# Band gaps of crystals of space group P1

This entry covers 12 crystals of space group P1. Their band gaps were calculated with HSE06, using VASP. Before these calculations, each structure had been relaxed with r2SCAN. The mean atomic mass is not a calculated result. It follows from the formula.

| crystal | mean atomic mass (u) | band gap (eV) |
|---|---|---|
| Ga2In4As3P3 | 76.4 | 1.0 |
| Ge3Se4O2 | 62.9 | 2.2 |
| ScAl4GaIn2O12 | 32.2 | 4.1 |
| Al2Cu2TeSeS2 | 56.5 | 2.3 |
| V4AlGaBi2O16 | 40.6 | 3.1 |
| Ga2CuAgSe4 | 78.3 | 0.2 |
| Zn2Si2SbAsP2 | 55.7 | 1.5 |
| La3Y3TaNbO14 | 53.7 | 4.7 |
| Cu2HgSiTe3Se | 102.2 | 1.1 |
| Ga3In3As5P | 79.9 | 0.8 |
| Al4Ga2SbAs3P2 | 54.7 | 1.9 |
| Zn3CdSi2Ge2O12 | 35.1 | 4.4 |

Crystals with a larger band gap mostly have a lower mean atomic mass. The tendency has exceptions. Ge3Se4O2 and Zn2Si2SbAsP2 do not fit the tendency. The band gap is 2.2 eV for Ge3Se4O2 and 1.5 eV for Zn2Si2SbAsP2. The mean atomic mass is 62.9 u for Ge3Se4O2 and 55.7 u for Zn2Si2SbAsP2, so the mean atomic mass of Ge3Se4O2 is higher. The largest band gap here is 4.7 eV, for La3Y3TaNbO14. The smallest is 0.2 eV, for Ga2CuAgSe4.